We calculated the band gap, mean nearest-neighbour distance and surface energy for 8 films with (010) faces that contain mercury with PBE in VASP, and the results are listed below.

```
crystal           crystal structure    film  band gap (eV)  mean nearest-neighbour distance (Å)  surface energy (J/m²)
Hg(010)                         bcc   8.5 Å          0.000                                 3.36                    0.1
ZnHg2Te3(010)                  Imm2  13.7 Å          0.535                                 2.73                    0.1
Hg3TeSe2(010)                  Imm2   6.8 Å          0.503                                 2.69                    0.2
ZnCdHg2S4(010)                   Cm   6.2 Å          1.356                                 2.42                    0.3
Zn3HgS4(010)                     Cm   3.9 Å          2.494                                 2.30                    0.2
Mg2CdHgTe4(010)                  Cm   4.7 Å          2.069                                 2.76                    0.2
ZnCdHgS3(010)                    Cm   8.1 Å          1.439                                 2.38                    0.3
Zn3CdHg2Se6(010)                 Cm  19.0 Å          0.633                                 2.52                    0.2
```

The mean nearest-neighbour distance and the surface energy tend to move in opposite directions: where the mean nearest-neighbour distance is larger, the surface energy is mostly lower. Here is one case that does not fit: the mean nearest-neighbour distance is 2.42 Å for ZnCdHg2S4(010) and 2.30 Å for Zn3HgS4(010), while the surface energy is 0.3 J/m² for ZnCdHg2S4(010) and 0.2 J/m² for Zn3HgS4(010), so ZnCdHg2S4(010) has the higher surface energy of the two. The mean nearest-neighbour distance is almost equal for ZnHg2Te3(010) (2.73 Å) and Mg2CdHgTe4(010) (2.76 Å). Their surface energy, however, differs clearly, with 0.1 J/m² for ZnHg2Te3(010) and 0.2 J/m² for Mg2CdHgTe4(010). The largest mean nearest-neighbour distance belongs to Hg(010) (3.36 Å), and the smallest to Zn3HgS4(010) (2.30 Å).